## Calculated substitution energy and distance to the site's neighbours of point defects in crystals that contain tantalum

This table covers 9 point defects in crystals that contain tantalum. For each crystal it gives the substitution energy and distance to the site's neighbours. The values come from calculations with PBEsol, run in the unnamed code.

| crystal | crystal structure | defect | substitution energy (eV) | mean distance to neighbours (Å) |
|---|---|---|---|---|
| Ti4TaAl2C3 | R3m | Cl-doped, cell of 40 atoms | 1.08 | 2.268 |
| Ta2NbN3 | P3 | Bi-doped, cell of 36 atoms | 5.25 | 2.277 |
| TaC | rock salt | Cd-doped, cell of 54 atoms | 5.36 | 2.313 |
| TaIrSi | Pnma | Ni-doped, cell of 24 atoms | 0.46 | 2.354 |
| Sr6TaO8 | Fm-3m | Na-doped, cell of 30 atoms | 0.21 | 2.587 |
| Ta | bcc | Re-doped, cell of 32 atoms | -0.89 | 2.777 |
| TaGe2 | P6_222 | Sb-doped, cell of 27 atoms | 1.00 | 2.846 |
| TaWMo | I4mm | Nb-doped, cell of 27 atoms | 0.19 | 2.951 |
| Ta2Si | I4/mcm | Mo-doped, cell of 24 atoms | 0.41 | 2.991 |

No crystal in the table has a distance to the site's neighbours above that of Mo-doped Ta2Si, which is 2.991 Å. None has a distance to the site's neighbours below that of Cl-doped Ti4TaAl2C3, which is 2.268 Å. Where the distance to the site's neighbours is larger, the substitution energy is usually lower. Compare Mo-doped Ta2Si with Re-doped Ta. The distance to the site's neighbours is larger for Mo-doped Ta2Si (2.991 Å against 2.777 Å). The substitution energy is higher for Mo-doped Ta2Si (0.41 eV against -0.89 eV). This runs against the tendency. Compare Cl-doped Ti4TaAl2C3 with Bi-doped Ta2NbN3. Their distance to the site's neighbours is close, at 2.268 Å and 2.277 Å. Their substitution energy is clearly different, at 1.08 eV and 5.25 eV.